Crystals that contain germanium: minimum optical phonon frequency, longitudinal speed of sound and bulk modulus

Calculated values (PBEsol, the unnamed code) of the minimum optical phonon frequency, longitudinal speed of sound and bulk modulus for 11 crystals that contain germanium follow.

```
crystal,structure,min. optical phonon at Γ (cm⁻¹),longitudinal speed of sound (km/s),bulk modulus (GPa)
Sc2FeGe2Sn4,I4/mmm,46.40,4.260,82.21
CuGePS,R3m,71.87,5.648,88.40
GeSn3O8,C2/m,115.23,6.947,196.59
ZnCu2GeSe4,I-42m,59.40,4.375,69.75
Ge3C5,P-43m,223.47,9.022,221.35
ZrGePb2O6,Amm2,47.36,4.373,103.48
Hf2GeSnO8,Immm,46.68,6.559,211.89
Ge3TeSe2,C2/c,-86.07,4.457,61.45
WMoSi2Ge2,Cmmm,157.81,6.797,205.44
PdPtSiGe,Pmc2_1,49.55,4.832,167.14
MoSiGe,Fdd2,123.72,6.508,194.20
```

Minimum optical phonon frequency ranges from -86.07 cm⁻¹ for Ge3TeSe2 to 223.47 cm⁻¹ for Ge3C5. As a rule, a higher minimum optical phonon frequency goes with a higher longitudinal speed of sound, though not in every case. ZnCu2GeSe4 goes against this: its minimum optical phonon frequency is higher than that of Hf2GeSnO8 (59.40 cm⁻¹ against 46.68 cm⁻¹), yet its longitudinal speed of sound is lower (4.375 km/s against 6.559 km/s). Sc2FeGe2Sn4 and Hf2GeSnO8 have nearly the same minimum optical phonon frequency (46.40 cm⁻¹ and 46.68 cm⁻¹) but clearly different longitudinal speed of sound (4.260 km/s and 6.559 km/s). Negative entries in the phonon table denote imaginary frequencies. An imaginary frequency shows that the structure is not stable in this form.